**Calculated electron affinity, ionisation energy and minimum direct gap for films that contain phosphorus**

Entries: 13 films that contain phosphorus. For each, electron affinity, ionisation energy and minimum direct gap as calculated with PBEsol (VASP 6.6.1). Geometry from a prior relaxation with PBE.

| crystal | crystal structure | film | electron affinity (eV) | ionisation energy (eV) | minimum direct gap (eV) |
|---|---|---|---|---|---|
| In5Sb3P2(110) | – | 12 Å, P at the surface | 4.52 | 4.77 | 0.249 |
| ZnSiAsP(11-20) | R3m | 7.8 Å | 4.85 | 4.99 | 0.254 |
| K3P(0001) | P6_3/mmc | 5.1 Å | 1.82 | 2.10 | 0.392 |
| In3SbP2(100) | I-4m2 | 6.6 Å | 4.54 | 4.73 | 0.597 |
| AlInP2(11-20) | R3m | 6.1 Å | 4.86 | 5.48 | 0.633 |
| InP(10-10) | wurtzite | 14.5 Å | 4.35 | 5.16 | 0.806 |
| Al4SbAsP2(010) | Cm | 10.1 Å | 4.61 | 5.25 | 0.873 |
| Al3AsP2(100) | I-4m2 | 9.9 Å | 4.70 | 5.53 | 1.088 |
| AlIn3P4(010) | Cm | 10.3 Å | 4.25 | 5.34 | 1.269 |
| ZnGeP2(110) | I-42d | 3.9 Å | 4.45 | 5.73 | 1.336 |
| Al2GaIn2P5(11-20) | R3m | 8.0 Å | 4.13 | 5.48 | 1.623 |
| MgSiP2(010) | Pna2_1 | 4.0 Å | 4.28 | 5.93 | 1.671 |
| AlP(110) | zinc blende | 3.9 Å | 3.83 | 6.06 | 2.366 |

In most rows a higher ionisation energy goes with a larger minimum direct gap. Counterexample: ionisation energy of In5Sb3P2(110) is higher than that of K3P(0001) (4.77 eV, 2.10 eV), yet the minimum direct gap of In5Sb3P2(110) is smaller (0.249 eV, 0.392 eV).